### The lattice parameters a of crystals of space group Pnma that contain boron

The following table summarises calculated lattice parameters a for 16 crystals of space group Pnma that contain boron, obtained with PBE in VASP. The mean atomic mass listed in the table is obtained from the formula, not from the calculations.

```
crystal   a (Å)  mean atomic mass (u)
V2CrB      5.31                  41.2
BaFe4B     5.64                  61.9
Nd2VB2     6.87                  72.2
FeCo2B     5.26                  46.1
NiMoB      5.74                  55.2
NbCoB2     5.97                  43.4
FeWB       5.85                  83.5
TaNiB2     6.04                  65.3
TiVB       5.94                  36.5
Cr2CoB2    5.28                  36.9
Dy2CrBC    6.42                  80.0
Pr2FeB2    6.49                  71.9
NiB        5.51                  34.8
TbDyVB2    6.73                  78.8
DyErMnB2   6.59                  81.3
CoMoB      5.74                  55.2
```

In these crystals, a higher mean atomic mass generally goes along with a larger lattice parameter a. The trend does not hold for every pair. For FeWB the mean atomic mass is 83.5 u, higher than the 71.9 u of Pr2FeB2, but the lattice parameter a of FeWB is 5.85 Å, which is smaller than the 6.49 Å found for Pr2FeB2. The 3 crystals that contain dysprosium have a mean lattice parameter a of 6.58 Å, while the mean for the remaining crystals is 5.82 Å. Of the crystals listed, Nd2VB2 has the largest lattice parameter a (6.87 Å), while the smallest lattice parameter a belongs to FeCo2B (5.26 Å).